Calculated maximum atomic spin moments of crystals of space group P-3m1

For a first look at crystals of space group P-3m1, the table shows the maximum atomic spin moments of 9 of them, as calculated with HSEsol in VASP. Keep in mind that the structures were first relaxed with PBEsol, and only then were the values calculated with another method. One column is different from the rest: the mean atomic mass follows from the formula and is not a calculated result.

```json
[
  {"crystal": "Gd2O3", "max. spin moment of an atom (μB)": 6.851, "mean atomic mass (u)": 72.5},
  {"crystal": "MnCrTe2", "max. spin moment of an atom (μB)": 4.289, "mean atomic mass (u)": 90.5},
  {"crystal": "NbCrSi4N6", "max. spin moment of an atom (μB)": 4.254, "mean atomic mass (u)": 28.4},
  {"crystal": "MnHgTe2", "max. spin moment of an atom (μB)": 3.734, "mean atomic mass (u)": 127.7},
  {"crystal": "NbCrRu4N6", "max. spin moment of an atom (μB)": 2.942, "mean atomic mass (u)": 52.8},
  {"crystal": "Ti4NbCrN6", "max. spin moment of an atom (μB)": 2.613, "mean atomic mass (u)": 35.0},
  {"crystal": "Pr2SeO2", "max. spin moment of an atom (μB)": 1.900, "mean atomic mass (u)": 78.6},
  {"crystal": "Pr2SO2", "max. spin moment of an atom (μB)": 1.897, "mean atomic mass (u)": 69.2},
  {"crystal": "Pr2TeO2", "max. spin moment of an atom (μB)": 1.888, "mean atomic mass (u)": 88.3}
]
```

The largest maximum atomic spin moment belongs to Gd2O3 (6.851 μB), and the smallest to Pr2TeO2 (1.888 μB). In this table, the maximum atomic spin moment and the mean atomic mass are not related in any clear way. Calculations of this kind say nothing about whether each of these crystals can be made, and some of them exist only on paper.